This entry collects the change in volume per atom and distance to the site's neighbours of 14 tin-doped crystals. The values are results of PBE calculations performed with GPAW.

\begin{tabular}{lrrrr}
\hline
crystal & crystal structure & defect & change in volume (\%) & mean distance to neighbours (Å) \\
\hline
FeSi & P2\_13 & Sn-doped, cell of 32 atoms & 3.996 & 2.68 \\
SiC & zinc blende & Sn-doped, cell of 32 atoms & 2.867 & 2.11 \\
AlGa & R-3m & Sn-doped, cell of 32 atoms & 2.539 & 3.03 \\
Ge3N4 & I-43d & Sn-doped, cell of 28 atoms & 2.379 & 2.04 \\
AlInAsP & Pm & Sn-doped, cell of 24 atoms & 2.093 & 2.72 \\
VAlO3 & R3c & Sn-doped, cell of 40 atoms & 1.776 & 2.08 \\
Si5Ge3C2 & C2 & Sn-doped, cell of 30 atoms & 1.720 & 2.23 \\
InHF2 & P4/mmm & Sn-doped, cell of 32 atoms & 1.663 & 1.79 \\
Cr2Al & I4/mmm & Sn-doped, cell of 27 atoms & 1.617 & 2.79 \\
Si3Ge & P-3m1 & Sn-doped, cell of 32 atoms & 1.510 & 2.54 \\
Ge & Pm-3m & Sn-doped, cell of 32 atoms & 1.395 & 2.84 \\
BP & Imm2 & Sn-doped, −1.2\% biaxial strain in the (110) plane, cell of 32 atoms & 1.293 & 2.17 \\
GaInS3 & R3c & Sn-doped, cell of 30 atoms & 1.178 & 2.64 \\
K3SbSe4 & R3c & Sn-doped, cell of 32 atoms & -0.141 & 2.56 \\
\hline
\end{tabular}

No clear relation between the distance to the site's neighbours and the change in volume per atom can be discerned in this table.